## The band gap and effective hole mass of crystals of space group P2/m

Using PBE in CP2K 2026.2, we calculated the band gap and effective hole mass of 7 crystals of space group P2/m, and the results are collected in the table below. Before any of these values were calculated, the structures were relaxed using PBEsol. The mean atomic mass needs no calculation of this kind, as it follows from the formula alone.

```
crystal     band gap (eV)  hole mass (mₑ)  mean atomic mass (u)
SrCaMg4Bi4           0.56            0.11                106.08
Y6ScInN8             0.47            0.44                 50.33
Y6ScGaN8             0.31            0.38                 47.51
HfTi3O8              1.94            2.19                 37.51
HfSi3O8              1.76            1.66                 32.56
Li4YNbN4             1.05            0.50                 26.56
Li4ScNbN4            0.96            0.49                 22.16
```

- HfTi3O8 has the largest effective hole mass in the table, 2.19 mₑ, and SrCaMg4Bi4 the smallest effective hole mass, 0.11 mₑ.
- The band gap and the effective hole mass move together for most of these crystals, a larger band gap generally coming with a larger effective hole mass.
- The comparison of SrCaMg4Bi4 with Y6ScInN8 goes against the trend. With 0.56 eV to 0.47 eV, SrCaMg4Bi4 has the larger band gap, but with 0.11 mₑ to 0.44 mₑ, its effective hole mass is the smaller of the two.
- If the table is split in two, the 4 crystals that contain nitrogen average 0.45 mₑ in effective hole mass, while the remaining ones average 1.32 mₑ.

These results do not reveal whether each crystal can be produced in practice. A few of them exist only on paper.